Below are density, elastic constant C33 and bulk modulus of 9 crystals that contain tantalum. They come from PET-MAD-S 1.6 calculations run in UPET 0.3.1.

| crystal | structure | density (g/cm³) | C33 (GPa) | bulk modulus (GPa) |
|---|---|---|---|---|
| TaNbC2 | P321 | 10.12 | 618 | 265.6 |
| Ta3WMo4N4 | P4mm | 13.15 | 437 | 256.2 |
| Ta4NbC5 | P-6m2 | 12.55 | 523 | 222.5 |
| TaSi4C5 | R3m | 5.29 | 484 | 206.0 |
| TaRuGe | P4/nmm | 12.25 | 391 | 178.9 |
| Ta2Ga3 | P4/m | 11.87 | 174 | 135.9 |
| TaAl5 | P-3m1 | 5.34 | 181 | 113.9 |
| TaNbSe8 | P422 | 6.54 | 112 | 43.8 |
| Rb4TaGaF12 | P-3m1 | 4.46 | 23 | 20.7 |

On the whole, the elastic constant C33 follows the bulk modulus upward. One exception involves Ta3WMo4N4 and Ta4NbC5. Of the two, Ta3WMo4N4 has the higher bulk modulus, 256.2 GPa to 222.5 GPa. Its elastic constant C33, at 437 GPa, is lower than the 523 GPa of Ta4NbC5. Of all entries, TaNbC2 has the highest bulk modulus (265.6 GPa). Rb4TaGaF12 has the lowest (20.7 GPa).